Listed here are the density of states near the Fermi level and work function of 6 films with (001) faces, each value calculated with PBEsol in the unnamed code.

| crystal | crystal structure | film | DOS within 0.2 eV of the Fermi level (states/eV per atom) | work function (eV) |
|---|---|---|---|---|
| NiSi(001) | P2_13 | 8.9 Å | 0.310 | 4.80 |
| Al2CoNi(001) | P2_1 | 13.7 Å | 0.691 | 4.52 |
| MnGaFeAs(001) | P2_1 | 14.1 Å | 0.791 | 4.51 |
| InCu2Ag2Sn(001) | – | 13 Å, In at the surface | 0.439 | 4.36 |
| TiSi(001) | Pnma | 9.9 Å | 0.836 | 4.14 |
| Th2CoRu(001) | – | 8 Å, Ru at the surface | 0.858 | 3.53 |

Crystals with a higher density of states near the Fermi level mostly have a smaller work function. One deviation concerns Al2CoNi(001) and InCu2Ag2Sn(001): with 0.691 states/eV per atom against 0.439 states/eV per atom, Al2CoNi(001) has the higher density of states near the Fermi level, yet its work function, 4.52 eV, is larger than the 4.36 eV of InCu2Ag2Sn(001). Of the crystals listed, Th2CoRu(001) has the highest density of states near the Fermi level (0.858 states/eV per atom) and NiSi(001) the lowest density of states near the Fermi level (0.310 states/eV per atom).